In this section we compare 8 point defects in crystals that contain manganese. With PBEsol in VASP, we calculate their maximum atomic spin moment, change in volume per atom, density of states near the Fermi level and distance to the site's neighbours, which the table lists.

\begin{tabular}{lrrrrrr}
\hline
crystal & crystal structure & defect & max. spin moment of an atom (μB) & change in volume (\%) & DOS within 0.4 eV of the Fermi level (states/eV per atom) & mean distance to neighbours (Å) \\
\hline
MnO2 & P4\_2/mnm & Sb-doped, cell of 24 atoms & 2.56 & 4.24 & 0.200 & 1.9703 \\
Mn2P & P-62m & S-doped, cell of 27 atoms & 2.51 & -0.48 & 0.937 & 2.2538 \\
MnCoP & Pnma & 25\% S & 2.63 & -0.13 & 0.555 & 2.3286 \\
MnFe2Ni9 & P4/mmm & 5.56\% Li & 3.21 & 0.14 & 0.834 & 2.4687 \\
MnS & rock salt & 25\% Cr & 3.82 & -0.29 & 0.645 & 2.4727 \\
MnFeNi6 & P4/mmm & 4.17\% Li, −2\% biaxial strain in the (001) plane & 3.24 & 0.05 & 0.830 & 2.4825 \\
MnPt & P4/mmm & Zn-doped, cell of 32 atoms & 3.71 & -0.50 & 0.686 & 2.7240 \\
Nb4MnC2S4 & P2/m & 25\% Br & 3.74 & 8.93 & 0.382 & 2.7645 \\
\hline
\end{tabular}

The distance to the site's neighbours and the maximum atomic spin moment mostly rise together: a larger distance to the site's neighbours usually comes with a larger maximum atomic spin moment. Compared with MnS with 25% Cr, Zn-doped MnPt goes against the trend. It has a larger distance to the site's neighbours, 2.7240 Å instead of 2.4727 Å, and still its maximum atomic spin moment of 3.71 μB is smaller than the 3.82 μB of MnS with 25% Cr.